A table of crystals of space group R32 that contain oxygen with their band gap, formation energy and volume per atom

The table lists 10 crystals of space group R32 that contain oxygen with their band gap, formation energy and volume per atom, calculated with PBEsol in Quantum ESPRESSO 7.5.

| crystal | band gap (eV) | formation energy (eV/atom) | volume per atom (Å³) |
|---|---|---|---|
| LaY3O6 | 4.16 | −3.5768 | 14.908 |
| SrHfAl2O6 | 3.83 | −3.1148 | 10.155 |
| SrZrAl2O6 | 3.57 | −3.1083 | 10.192 |
| ZnCdC2O6 | 3.15 | −1.4520 | 10.359 |
| ZrAl2PbO6 | 2.11 | −2.6285 | 10.432 |
| LiNb2AgO6 | 1.33 | −2.2417 | 11.326 |
| SrTiBi2O6 | 0.71 | −1.9127 | 16.129 |
| CuP2HO6 | 0.00 | −1.0874 | 7.353 |
| LaAlFe2O6 | 0.00 | −2.1231 | 10.423 |
| BaZr3O6 | 0.00 | −2.9920 | 13.529 |

Of all entries, SrTiBi2O6 has the largest volume per atom (16.129 Å³) and CuP2HO6 has the smallest (7.353 Å³). In this table, the volume per atom and the formation energy show no clear relation. The volume per atom hardly separates ZnCdC2O6 from ZrAl2PbO6 (10.359 Å³ and 10.432 Å³), while the formation energy does: −1.4520 eV/atom for ZnCdC2O6, −2.6285 eV/atom for ZrAl2PbO6.